Crystals of space group P6_3/mmc: mean nearest-neighbour distance and formation energy

This section reports mean nearest-neighbour distance and formation energy of 18 crystals of space group P6_3/mmc, computed with MACE-MPA-0 in MACE.

\begin{tabular}{lrr}
\hline
crystal & mean nearest-neighbour distance (Å) & formation energy (eV/atom) \\
\hline
TiCrN2 & 2.08 & -0.95 \\
CsCoCl3 & 2.70 & -1.31 \\
LiAuGe & 2.70 & -0.38 \\
Hf3Pt & 2.99 & -0.43 \\
Mg2SiPb & 2.99 & 0.37 \\
RbMgBO3 & 1.76 & -2.39 \\
TiMn2 & 2.48 & -0.34 \\
Ti3Al & 2.83 & -0.29 \\
YAuO2 & 2.10 & -2.36 \\
CoSi & 2.24 & 0.06 \\
Na2MgSn & 3.10 & -0.20 \\
VIr3 & 2.69 & -0.49 \\
MgHfSi & 2.71 & -0.21 \\
Na2AgSn & 3.05 & -0.16 \\
BaNiS3 & 2.49 & -0.92 \\
InSiPb & 3.09 & 0.36 \\
V4InC3 & 2.15 & -0.45 \\
Ba3SrTa2O9 & 2.18 & -3.13 \\
\hline
\end{tabular}

The formation energy ranges from -3.13 eV/atom for Ba3SrTa2O9 to 0.37 eV/atom for Mg2SiPb. Crystals with a larger mean nearest-neighbour distance tend to have a higher formation energy as well, though not in every case. The tendency does not hold for Hf3Pt compared with CoSi. With a larger mean nearest-neighbour distance (2.99 Å, against 2.24 Å for CoSi), Hf3Pt has a lower formation energy, -0.43 eV/atom against 0.06 eV/atom. One more exception is given by CsCoCl3 and V4InC3. Although the mean nearest-neighbour distance of CsCoCl3 is larger (2.70 Å compared with 2.15 Å), the formation energy of CsCoCl3 is lower (-1.31 eV/atom compared with -0.45 eV/atom).